Below are 7 point defects in crystals that contain germanium. Their defect formation energy and density of states near the Fermi level come from calculations with PBE+D3(BJ) in VASP.

```
crystal	crystal structure	defect	defect formation energy (eV)	DOS within 0.4 eV of the Fermi level (states/eV per atom)
GeSnSe4	P-3m1	Ge vacancy, cell of 35 atoms	1.8	0.274
GeSn3Se8	C2/m	Se vacancy (site 1 of 4), cell of 23 atoms	1.3	0.218
ZnSiGe2Te2	R3m	Te-on-Zn antisite, cell of 24 atoms	1.1	0.234
CdGe2SnTe2	R3m	Sn-on-Te antisite (next to 3 Cd), cell of 24 atoms	0.9	0.263
GeSeS	P3m1	Se vacancy (site 1 of 2), cell of 23 atoms	0.8	0.241
Si2GeC	R3m	Ge-on-Si antisite (site 3 of 4), cell of 32 atoms	0.6	0.158
Ge	diamond	F interstitial, cell of 33 atoms	-1.8	0.114
```

Crystals with a higher density of states near the Fermi level mostly have a higher defect formation energy as well. This is a trend, not a strict rule. An exception is the Sn-on-Te antisite in CdGe2SnTe2. Its density of states near the Fermi level is higher than that of the Se vacancy in GeSn3Se8, at 0.263 states/eV per atom against 0.218 states/eV per atom. Its defect formation energy is lower, though, at 0.9 eV against 1.3 eV. 3 crystals in the table contain tin. Their mean defect formation energy is 1.3 eV. The other crystals have a mean defect formation energy of 0.2 eV. The highest defect formation energy belongs to the Ge vacancy in GeSnSe4, with 1.8 eV. The lowest defect formation energy belongs to the F interstitial in Ge, with -1.8 eV.

Each defect is neutral. Its energy is for atoms taken from or given to the pure elements.